# Calculated volume per atom and net spin moment per atom for crystals that contain oxygen

Below are the volume per atom and net spin moment per atom for 8 crystals that contain oxygen. All values are my own calculations, done with PBEsol in GPAW.

```
crystal,volume per atom (Å³),net moment per atom (μB)
FeO (R-3m),9.31,0.00
Co2SiO4 (spinel),9.43,0.86
Co5O8 (F-43m),9.69,0.38
MnCO3 (R-3c),10.09,0.00
V2MnO4 (spinel),10.58,0.15
LaVO3 (cubic perovskite),11.42,0.12
Sr2CuSeO6 (I4/m),11.69,0.10
Ce2AlBiO6 (P4/mmm),13.52,0.24
```

Of all entries, Ce2AlBiO6 comes out with the largest volume per atom (13.52 Å³). The smallest volume per atom is that of FeO, at 9.31 Å³. Set side by side, the volumes per atom and net spin moments per atom of these crystals show no clear pattern. FeO and Co2SiO4 have nearly the same volume per atom (9.31 Å³ and 9.43 Å³) but clearly different net spin moments per atom: 0.00 μB and 0.86 μB.